Minimum direct gaps for a set of crystals of space group P-6m2

The table below lists the minimum direct gaps of 10 crystals of space group P-6m2, calculated with r2SCAN+rVV10 in VASP 6.6.1. The calculations start from structures that had been relaxed beforehand with r2SCAN. The mean atomic mass is not a result of the calculations but follows directly from the formula.

```json
[
  {"crystal": "ScGaIn2O6", "minimum direct gap (eV)": 2.60, "mean atomic mass (u)": 44},
  {"crystal": "KCdCO3F", "minimum direct gap (eV)": 2.58, "mean atomic mass (u)": 33},
  {"crystal": "Al2CO", "minimum direct gap (eV)": 2.42, "mean atomic mass (u)": 20},
  {"crystal": "YGaIn2O6", "minimum direct gap (eV)": 2.22, "mean atomic mass (u)": 48},
  {"crystal": "LuGaIn2O6", "minimum direct gap (eV)": 2.05, "mean atomic mass (u)": 57},
  {"crystal": "KZnCO3F", "minimum direct gap (eV)": 2.05, "mean atomic mass (u)": 26},
  {"crystal": "La2HfN2O2", "minimum direct gap (eV)": 1.77, "mean atomic mass (u)": 74},
  {"crystal": "KHgCO3F", "minimum direct gap (eV)": 0.85, "mean atomic mass (u)": 46},
  {"crystal": "GaInN2", "minimum direct gap (eV)": 0.55, "mean atomic mass (u)": 53},
  {"crystal": "La2HfS2N2", "minimum direct gap (eV)": 0.42, "mean atomic mass (u)": 78}
]
```

- Among these crystals, ScGaIn2O6 has the largest minimum direct gap, at 2.60 eV, and La2HfS2N2 the smallest, at 0.42 eV.
- As a rule, though with some exceptions, the crystals with the larger minimum direct gaps have the lower mean atomic masses.
- For LuGaIn2O6 (minimum direct gap 2.05 eV, mean atomic mass 57 u) and KHgCO3F (minimum direct gap 0.85 eV, mean atomic mass 46 u), the tendency fails: the larger minimum direct gap belongs to LuGaIn2O6, yet its mean atomic mass is higher.
- The minimum direct gap shows no steady rise or fall along KZnCO3F 2.05 eV, KCdCO3F 2.58 eV, KHgCO3F 0.85 eV, although only one element changes, moving down its group.
- For the 3 crystals in the table that contain nitrogen, the mean minimum direct gap comes to 0.91 eV. The remaining crystals have a mean of 2.11 eV.

Some of the crystals here exist only on paper, and calculations of this kind cannot show whether all of them can be made.